The table below lists the Debye temperature and minimum optical phonon frequency of 11 crystals of space group Imm2, calculated with MACE-MPA-0 in MACE.

```
crystal       elastic Debye temperature (K)  min. optical phonon at Γ (cm⁻¹)
Al3P2N                               594.78                           158.58
Al2CoRh                              549.58                           134.27
HfTiNb2Si8                           540.22                           103.44
Zr3Si3N8                             525.14                            77.71
HfTaNb2Si8                           481.22                            83.09
TaNbSb2                              318.11                            99.67
Ga5Sb4As                             240.21                            45.95
In3As2P                              235.33                            59.19
Zn2CdTeS2                            222.31                            39.05
CeZnCu                               219.75                            33.74
In3Ag2Au3Pd4                         198.98                            53.53
```

Crystals with a higher minimum optical phonon frequency mostly have a higher Debye temperature as well. Compare TaNbSb2 and Zr3Si3N8: the minimum optical phonon frequency is higher for TaNbSb2 (99.67 cm⁻¹, against 77.71 cm⁻¹), but the Debye temperature is lower (318.11 K, against 525.14 K).

Of In3Ag2Au3Pd4 and Zn2CdTeS2, In3Ag2Au3Pd4 has the higher minimum optical phonon frequency, 53.53 cm⁻¹ to 39.05 cm⁻¹, and still its Debye temperature (198.98 K) is lower than that of Zn2CdTeS2 (222.31 K). So this pair breaks the tendency too. Taking the 3 crystals that contain silicon on their own, their Debye temperature averages 515.53 K, against 322.38 K for the rest.